This table collects calculated maximum zone-centre phonon frequency without LO shift, density and mean nearest-neighbour distance for 15 crystals with the rock-salt structure, obtained with SevenNet-0 in SevenNet. The mean atomic mass is taken from the formula, so it is not an output of the calculations.

```
crystal,"max. phonon at Γ, no LO shift (cm⁻¹)",density (g/cm³),mean atomic mass (u),mean nearest-neighbour distance (Å)
TiN,491.4,5.34,30.9,2.13
NbN,411.7,8.05,53.5,2.23
NbC,382.6,7.62,52.5,2.25
TiC,357.7,4.88,29.9,2.17
TaC,353.3,14.21,96.5,2.24
HfN,345.6,13.69,96.2,2.27
ZrN,333.8,7.11,52.6,2.31
TmN,250.8,10.88,91.5,2.41
CrN,244.5,6.10,33.0,2.08
YP,229.8,4.35,59.9,2.84
LaO,218.6,7.47,77.5,2.58
ZrS,186.9,5.66,61.6,2.62
ScAs,153.9,4.80,59.9,2.75
NaCl,148.5,2.11,29.2,2.84
NaI,95.9,3.60,74.9,3.26
```

The mean nearest-neighbour distance of NaI, 3.26 Å, is the largest value in the table, and that of CrN, 2.08 Å, is the smallest. As a tendency, the mean nearest-neighbour distance decreases as the maximum zone-centre phonon frequency without LO shift increases, so crystals with a higher maximum zone-centre phonon frequency without LO shift mostly show a smaller mean nearest-neighbour distance. Compared with CrN, NbC has a higher maximum zone-centre phonon frequency without LO shift (382.6 cm⁻¹ against 244.5 cm⁻¹) but a larger mean nearest-neighbour distance (2.25 Å against 2.08 Å), which runs against the trend. For TiN 2.13 Å, ZrN 2.31 Å, HfN 2.27 Å, one element goes down its group from crystal to crystal, yet the mean nearest-neighbour distance rises at some steps and falls at others.